The band gap and mean nearest-neighbour distance of 18 crystals that contain selenium are listed below. They were computed with VASP, using r2SCAN.

| crystal | structure | band gap (eV) | mean nearest-neighbour distance (Å) |
|---|---|---|---|
| MgSe | NiAs type | 3.105 | 2.74 |
| Zn3Be2Se4S | I-4m2 | 2.548 | 2.33 |
| In4TeSe2S | Fmm2 | 0.196 | 2.80 |
| CdCu2SnSe4 | I-4 | 0.000 | 2.47 |
| KNi2Se2 | I4/mmm | 0.000 | 2.56 |
| Li2CrSe2 | P-4m2 | 0.000 | 2.55 |
| Ag4TeSe3S2 | Cm | 0.000 | 2.65 |
| MgSe2 | R-3m | 0.239 | 2.49 |
| Hg2SeS | Cm | 0.000 | 2.60 |
| Sn2Pb3Te3Se2 | I4mm | 0.287 | 3.01 |
| CdHgTeSe | R3m | 0.000 | 2.72 |
| SiPb2Se4 | P2_1/c | 2.094 | 2.46 |
| BiSe | rock salt | 0.000 | 3.06 |
| Zn4Se3S | P4/mmm | 0.000 | 2.57 |
| Pb4Te3Se | Pmmm | 0.668 | 3.19 |
| SrCa3Se4 | Pm-3m | 2.553 | 3.02 |
| Na12Zn2SeS7 | P3m1 | 2.636 | 2.60 |
| Sc2GaInSe6 | P-3m1 | 0.000 | 2.66 |

In this table, the mean nearest-neighbour distance and the band gap show no clear relation. Of all crystals in the table, Pb4Te3Se has the largest mean nearest-neighbour distance, at 3.19 Å. The smallest mean nearest-neighbour distance belongs to Zn3Be2Se4S, at 2.33 Å.

Some of these crystals exist only on paper. Calculations like these do not show whether they can be made.